# Calculated distance to the site's neighbours and change in volume per atom of point defects in crystals that contain titanium

The following table holds results for 7 point defects in crystals that contain titanium, namely their distance to the site's neighbours and change in volume per atom. These were computed with vdW-DF3-opt1 in Quantum ESPRESSO 7.5.

```json
[
  {"crystal": "SrTiO3", "crystal structure": "I4/mcm", "defect": "Mg-doped, cell of 40 atoms", "mean distance to neighbours (Å)": 2.70, "change in volume (%)": -1.66},
  {"crystal": "TiTe2", "crystal structure": "CdI2 type", "defect": "Ta-doped, cell of 27 atoms", "mean distance to neighbours (Å)": 2.78, "change in volume (%)": 0.21},
  {"crystal": "Ti2GaC", "crystal structure": "P6_3/mmc", "defect": "B-doped, cell of 32 atoms", "mean distance to neighbours (Å)": 2.15, "change in volume (%)": 0.87},
  {"crystal": "TiSe5", "crystal structure": "Cmcm", "defect": "10% Bi", "mean distance to neighbours (Å)": 2.93, "change in volume (%)": 1.54},
  {"crystal": "TiS2", "crystal structure": "I4_1/amd", "defect": "Zr-doped, cell of 24 atoms", "mean distance to neighbours (Å)": 2.53, "change in volume (%)": 2.93},
  {"crystal": "TiSe2", "crystal structure": "CdI2 type", "defect": "Te-doped, cell of 27 atoms", "mean distance to neighbours (Å)": 2.71, "change in volume (%)": 4.04},
  {"crystal": "TiO2", "crystal structure": "P4_2/mnm", "defect": "Y-doped, cell of 24 atoms", "mean distance to neighbours (Å)": 2.20, "change in volume (%)": 5.78}
]
```

The two ends of the change in volume per atom column are Y-doped TiO2, whose value of 5.78 % is the largest, and Mg-doped SrTiO3, whose value of -1.66 % is the smallest. The values in the table do not show any clear tendency linking the distance to the site's neighbours with the change in volume per atom. For Mg-doped SrTiO3 the distance to the site's neighbours is 2.70 Å, and for Te-doped TiSe2 it is 2.71 Å, which is almost the same. The change in volume per atom, on the other hand, is -1.66 % for Mg-doped SrTiO3 and 4.04 % for Te-doped TiSe2.